Listed below are 18 crystals that contain selenium together with their transverse speed of sound and elastic constant C11, each obtained from a SevenNet-0 calculation in SevenNet 0.13.0.

| crystal | transverse speed of sound (km/s) | C11 (GPa) |
|---|---|---|
| Hf2SeN2 (P-3m1) | 2.28 | 252.79 |
| TiPbSeO2 (P4/mmm) | 2.63 | 250.09 |
| KAuSeO6 (P312) | 2.01 | 128.47 |
| Zn2SeS (P-4m2) | 2.36 | 105.09 |
| MgSe (rock salt) | 2.81 | 104.92 |
| MgZn3Se4 (Pm-3m) | 2.36 | 102.90 |
| Zn4Te3Se (Pm-3m) | 1.77 | 88.77 |
| MgZnSe2 (P3m1) | 2.14 | 75.29 |
| Zn5Te4Se (R3m) | 1.75 | 70.03 |
| GaAuTeSe (R3m) | 1.13 | 69.05 |
| Mg4TeSe3 (P3m1) | 2.16 | 64.34 |
| Hg3Se2S (I-4m2) | 1.16 | 61.29 |
| Ag2HgGeSe4 (I-42m) | 1.21 | 51.33 |
| MgCd3Te2Se2 (P3m1) | 1.48 | 50.96 |
| InAuTeSe (R3m) | 1.00 | 47.80 |
| Hg4TeSe3 (P3m1) | 1.00 | 47.78 |
| Cd2TeSe (R3m) | 1.33 | 47.76 |
| CuSeCN (P6_3mc) | 1.52 | 31.50 |

As a rule, though not without exceptions, the crystals with a higher transverse speed of sound are also those with a higher elastic constant C11. One departure from the trend involves CuSeCN and GaAuTeSe. The transverse speed of sound is 1.52 km/s for CuSeCN and 1.13 km/s for GaAuTeSe, whereas the elastic constant C11 is 31.50 GPa and 69.05 GPa respectively, so the elastic constant C11 of CuSeCN is lower despite its higher transverse speed of sound. The 8 crystals that contain tellurium have a mean elastic constant C11 of 60.81 GPa, against 116.37 GPa for the rest. In terms of elastic constant C11, Hf2SeN2 (252.79 GPa) and CuSeCN (31.50 GPa) mark the two ends of the range.